**Substitution energy, distance to the site's neighbours, density of states near the Fermi level and change in volume per atom for germanium-doped crystals**

The following table gives substitution energy, distance to the site's neighbours, density of states near the Fermi level and change in volume per atom for 12 germanium-doped crystals. These are calculated values, obtained with VASP at the PBEsol level.

| crystal | crystal structure | defect | substitution energy (eV) | mean distance to neighbours (Å) | DOS within 0.4 eV of the Fermi level (states/eV per atom) | change in volume (%) |
|---|---|---|---|---|---|---|
| NdBi2BrO4 | P4/mmm | Ge-doped, cell of 32 atoms | 0.420 | 2.128 | 0.61 | −1.94 |
| Al2Ni | CdI2 type | Ge-doped, cell of 27 atoms | 0.256 | 2.447 | 0.43 | 0.16 |
| Ga2SbAs | R3m | Ge-doped, cell of 28 atoms | 0.686 | 2.452 | 0.13 | −0.29 |
| NiPt3Si4 | Pm | Ge-doped, cell of 32 atoms | 0.544 | 2.511 | 0.28 | 0.55 |
| SiSn | P3m1 | Ge-doped, cell of 24 atoms | −0.144 | 2.520 | 0.17 | 0.65 |
| Co3Sn2S2 | R-3m | Ge-doped, cell of 28 atoms | 0.426 | 2.533 | 0.55 | −1.27 |
| NiPt4Mo2Si5 | Pm | Ge-doped, cell of 24 atoms | 0.508 | 2.602 | 0.47 | 0.62 |
| MnAl12 | Im-3 | Ge-doped, cell of 26 atoms | 0.232 | 2.779 | 0.31 | 0.10 |
| Mg4InSb | R-3m | Ge-doped, cell of 24 atoms | 0.126 | 2.840 | 0.23 | −2.57 |
| Bi2SbSe3 | P-3m1 | Ge-doped, cell of 24 atoms | 0.008 | 2.881 | 0.50 | −0.94 |
| BiSb3 | R3m | Ge-doped, cell of 28 atoms | 0.253 | 2.986 | 0.24 | −1.07 |
| La3Al11 | Immm | Ge-doped, cell of 28 atoms | 0.059 | 3.077 | 0.41 | 0.04 |

At the top of the range for change in volume per atom is Ge-doped SiSn, with 0.65 %. At the bottom is Ge-doped Mg4InSb, with −2.57 %. For this set of crystals, knowing the density of states near the Fermi level gives little guide to the change in volume per atom.

Defect energies are given for neutral defects, with atoms exchanged with the pure elements.